The table lists the mean nearest-neighbour distance and density of 11 crystals of space group Pm-3m, calculated with MACE-MPA-0 in MACE 0.3.16. Mean atomic mass follows from the formula alone and is not a result of the calculations.

| crystal | mean nearest-neighbour distance (Å) | density (g/cm³) | mean atomic mass (u) |
|---|---|---|---|
| Li4Cl3F | 2.51 | 2.0 | 19.14 |
| SiGe3C4 | 2.18 | 5.9 | 36.75 |
| V4C | 2.15 | 5.7 | 43.16 |
| ScZr3N4 | 2.29 | 6.5 | 46.83 |
| Fe4N | 2.04 | 7.3 | 47.48 |
| TaV3C4 | 2.13 | 8.2 | 47.73 |
| Y3AlN | 2.59 | 4.7 | 61.54 |
| Ni2AuSn | 2.66 | 12.1 | 108.27 |
| La3InN | 2.77 | 6.8 | 109.11 |
| SnPb3Se4 | 3.09 | 7.4 | 132.02 |
| Pb4Te3Se | 3.25 | 7.8 | 161.32 |

Most crystals with a higher mean atomic mass also have a larger mean nearest-neighbour distance, with some exceptions. The trend does not always hold. Fe4N has a higher mean atomic mass than Li4Cl3F (47.48 u against 19.14 u), yet its mean nearest-neighbour distance is smaller: 2.04 Å compared with 2.51 Å. At 3.25 Å, the mean nearest-neighbour distance of Pb4Te3Se is the largest in the table. At 2.04 Å, that of Fe4N is the smallest.